We report the volume per atom and bulk modulus of 11 crystals that contain gallium. All values were obtained from PET-OMAD-S calculations performed with UPET 0.3.1.

```
crystal            volume per atom (Å³)  bulk modulus (GPa)
GaAlSb2 (C2/m)                    22.67                  57
Ga6Sb3AsP2 (Pmm2)                 24.49                  59
AlGaIn4As5P (Cm)                  25.87                  60
GaAg2BSe3S (P1)                   20.47                  62
GaHgSe2 (R-3m)                    21.24                  66
Ga3In2P5 (Imm2)                   22.10                  72
AlGa5In2P8 (P3m1)                 21.45                  74
GaAuTe2 (R-3m)                    23.59                  76
GaInN2 (P-4m2)                    13.35                 152
YGa2N3 (P-3m1)                    11.02                 183
Sc3GaIn3N7 (R3m)                  11.51                 190
```

Of all entries, Sc3GaIn3N7 shows the highest bulk modulus, 190 GPa, whereas the bulk modulus of GaAlSb2, 57 GPa, is the lowest. The volume per atom generally runs counter to the bulk modulus, being smaller in crystals whose bulk modulus is higher. One departure from the trend concerns GaAuTe2 and GaAg2BSe3S: the bulk modulus of GaAuTe2 is higher (76 GPa versus 62 GPa), yet its volume per atom (23.59 Å³) is larger than that of GaAg2BSe3S (20.47 Å³). Crystals that contain nitrogen, 3 in number, show a mean bulk modulus of 175 GPa, whereas the others show a mean of 66 GPa.